This table holds calculated maximum atomic spin moments for 17 crystals of three elements. The calculations used vdW-DF-C09 and were run in SIESTA 5.4.2. For the structures, I used the result of a relaxation with PBEsol done before these runs. Unlike the other columns, the mean atomic mass follows from the formula alone and needs no calculation.

```
crystal,structure,max. spin moment of an atom (μB),mean atomic mass (u)
TiZnAu6,P4/mmm,0.00,161.9
PdRuSi,P-62m,0.06,78.5
Fe4Ni3Pt,C2/m,2.65,74.3
Mn2NiPd,P4/mmm,3.61,68.7
MnBiO3,R3c,3.63,62.4
MnGaNi2,I4/mmm,3.08,60.5
MnCo2Ni5,Cmmm,2.64,58.3
Fe3CoNi2,P3m1,2.59,57.3
MnFe3Co2,P-3m1,2.55,56.7
Al6WMo,C2/m,0.21,55.2
Ti2CoCu,P4/mmm,0.00,54.6
RuWO5,I4mm,0.03,52.1
RuWO5,P4/nmm,0.06,52.1
FeSbO3,R3m,2.94,45.1
TiFeO3,R3c,3.25,30.3
ScFeO3,R3m,2.26,29.8
FeHO2,Cm,3.63,22.2
```

The mean maximum atomic spin moment is 0.05 μB for the 3 crystals that contain ruthenium and 2.36 μB for all other crystals in the table. There is no clear trend linking the maximum atomic spin moment to the mean atomic mass in these results.